Computed formation energy, volume per atom and effective electron mass across crystals that contain gallium

We report here the formation energy, volume per atom and effective electron mass of 9 crystals that contain gallium. Each value comes from a PBEsol calculation run in Quantum ESPRESSO 7.5.

| crystal | structure | formation energy (eV/atom) | volume per atom (Å³) | electron mass (mₑ) |
|---|---|---|---|---|
| AlGaAsP | R3m | -0.412 | 21.468 | 0.12 |
| AlGa2In2P5 | Imm2 | -0.341 | 22.137 | 0.13 |
| Al2GaInSe6 | P1 | -0.659 | 25.506 | 0.16 |
| GaAuS2 | R-3m | -0.408 | 19.808 | 0.25 |
| Al2GaInN4 | P4/mmm | -0.537 | 9.854 | 0.26 |
| YScGa2N4 | Pm | -1.070 | 13.447 | 0.28 |
| Al2GaInO6 | Cm | -2.390 | 10.806 | 0.30 |
| ScGaCu2O4 | C2/m | -1.870 | 11.761 | 0.48 |
| LaGaO3 | R-3c | -2.781 | 11.711 | 0.50 |

- There is a general tendency for the formation energy to be lower in crystals whose effective electron mass is larger.
- Against this trend, AlGa2In2P5 has a larger effective electron mass than AlGaAsP (0.13 mₑ versus 0.12 mₑ), and still the formation energy of AlGa2In2P5 is higher: -0.341 eV/atom against -0.412 eV/atom.
- At the upper end of the formation energy column stands AlGa2In2P5 with -0.341 eV/atom. At the lower end stands LaGaO3 with -2.781 eV/atom.
- If the table is split into the 3 crystals that contain oxygen and the remainder, the mean formation energy is -2.347 eV/atom in the first group and -0.571 eV/atom in the second.